# Data set: crystals that contain chlorine and their minimum direct gap and mean nearest-neighbour distance

Below are 9 crystals that contain chlorine. Their minimum direct gap and mean nearest-neighbour distance were computed at the PBEsol level with VASP 6.6.1. The calculations describe the crystals, but not whether they can be made. Some of these crystals have never existed outside of calculations.

| crystal | structure | minimum direct gap (eV) | mean nearest-neighbour distance (Å) |
|---|---|---|---|
| NaClF2 | R-3m | 3.39 | 1.961 |
| AlCuCl4 | P-42c | 2.75 | 2.181 |
| KS3Cl | R3m | 1.54 | 2.444 |
| Ca2BrCl3 | P-6m2 | 4.03 | 2.664 |
| Cs2ScTlCl6 | Fm-3m | 3.28 | 2.803 |
| Cs2AgSbCl6 | Fm-3m | 2.26 | 2.859 |
| K2LaAgCl6 | Fm-3m | 3.62 | 2.884 |
| Cs4P3Cl3 | Cm | 0.64 | 2.963 |
| Rb5Br2Cl3 | Immm | 4.41 | 3.291 |

Of all the crystals, Rb5Br2Cl3 has the largest minimum direct gap, with 4.41 eV. At the other end stands Cs4P3Cl3, with 0.64 eV. Does the mean nearest-neighbour distance follow the minimum direct gap? For these crystals, no clear pattern emerges.